# Computed volume per atom, elastic constant C12 and Fermi velocity of elemental crystals

The table below lists the volume per atom, elastic constant C12 and Fermi velocity of 8 elemental crystals, all calculated with rVV10 in VASP.

```
crystal  structure  volume per atom (Å³)  C12 (GPa)  mean Fermi velocity (×10⁵ m/s)
Ag             fcc                 18.15       83.6                           13.85
Na             bcc                 34.74        8.3                           10.91
Cu             fcc                 12.18      120.3                           10.89
K              bcc                 67.76        3.9                            8.36
Li             fcc                 19.61       13.3                            7.91
Tc             fcc                 14.88      221.7                            6.50
Ni             fcc                 11.07      153.3                            2.81
Pd             fcc                 15.76      147.5                            2.69
```

The elastic constant C12 ranged from 3.9 GPa for K to 221.7 GPa for Tc, so these two crystals had the lowest and the highest elastic constant C12 in the set. On the whole, the volume per atom was smaller where the elastic constant C12 was higher, although the tendency was not strict. Comparing Tc with Cu went against the tendency: the elastic constant C12 of Tc was higher (221.7 GPa against 120.3 GPa), yet its volume per atom was larger (14.88 Å³ against 12.18 Å³).